### Point defects in crystals that contain caesium: gap between filled and empty levels and defect formation energy

Listed here are 10 point defects in crystals that contain caesium together with their gap between filled and empty levels and defect formation energy, each obtained from a PBE calculation in VASP.

| crystal | crystal structure | defect | gap between filled and empty levels (eV) | defect formation energy (eV) |
|---|---|---|---|---|
| CsI | CsCl type | I interstitial, cell of 33 atoms | 0.25 | 4.213 |
| CsHF2 | I4/mcm | H vacancy, cell of 31 atoms | 1.58 | 3.648 |
| CsNaH2O2 | Pm | O vacancy (6-fold site), cell of 47 atoms | 2.04 | 3.570 |
| CsLaZnTe3 | Cmcm | Te-on-Zn antisite, cell of 36 atoms | 0.78 | 1.948 |
| CsH | CsCl type | Cs vacancy, cell of 31 atoms | 0.00 | 1.693 |
| CsCu2I3 | Cmcm | Cs interstitial, cell of 25 atoms | 0.00 | 0.495 |
| CsBi | P2_1/c | Bi vacancy (site 3 of 4), cell of 31 atoms | 0.00 | 0.122 |
| CsKBr2 | R-3m | Cs-on-K antisite, cell of 28 atoms | 4.27 | -0.035 |
| CsAgO | I4/mmm | Cs-on-Ag antisite, cell of 36 atoms | 1.27 | -0.156 |
| CsRbZrCl6 | F-43m | Li interstitial, cell of 37 atoms | 0.00 | -0.519 |

Plotted against each other, the gap between filled and empty levels and the defect formation energy of these crystals scatter without a clear trend.

These are neutral defects, and each energy refers to exchanging atoms with the pure elements.